We calculated the longitudinal speed of sound and Poisson's ratio of 18 crystals that contain titanium with PBEsol, using the unnamed plane-wave code, and the results are collected in the table.

| crystal | structure | longitudinal speed of sound (km/s) | Poisson's ratio |
|---|---|---|---|
| ZrTiTaSi6 | P2 | 7.423 | 0.186 |
| TiTaN2 | P-3m1 | 7.552 | 0.220 |
| TiNbPC | P4/mmm | 8.117 | 0.244 |
| Ti6NO | P-31c | 7.626 | 0.257 |
| TiAl2O5 | Cmcm | 9.372 | 0.282 |
| TiCo2Si2 | I4/mmm | 7.431 | 0.286 |
| Ti3N | P6_322 | 7.465 | 0.305 |
| Ti2Pd3WGe3 | Amm2 | 5.415 | 0.314 |
| Zr2TiZn3N6 | P31m | 6.989 | 0.316 |
| Ti2AlRu | P3m1 | 5.972 | 0.328 |
| Ti5Cu3 | P4/mmm | 5.815 | 0.332 |
| TiWO5 | Pmn2_1 | 6.284 | 0.342 |
| TiAlCu2 | P4mm | 5.660 | 0.352 |
| TiAgPt2 | P-6m2 | 4.179 | 0.366 |
| ZrTi3Re8 | P3m1 | 5.021 | 0.379 |
| TiNb2SiC4 | P3m1 | 7.073 | 0.381 |
| TiBiO3 | cubic perovskite | 5.526 | 0.388 |
| TiPdSi2 | Pmmm | 5.686 | 0.413 |

The Poisson's ratio spans from 0.186 for ZrTiTaSi6 up to 0.413 for TiPdSi2. On the whole, crystals with a higher Poisson's ratio have a lower longitudinal speed of sound, though there are exceptions. TiNb2SiC4 does not fit this tendency: its Poisson's ratio is higher than that of Ti2Pd3WGe3 (0.381 against 0.314), yet its longitudinal speed of sound is higher (7.073 km/s against 5.415 km/s). Likewise, when we compare TiAl2O5 with ZrTiTaSi6, TiAl2O5 has the higher Poisson's ratio of the two, at 0.282 versus 0.186, whereas its longitudinal speed of sound, 9.372 km/s, is higher than that of ZrTiTaSi6, which is 7.423 km/s. These results say nothing about whether every crystal here can be made, and some of them exist only on paper.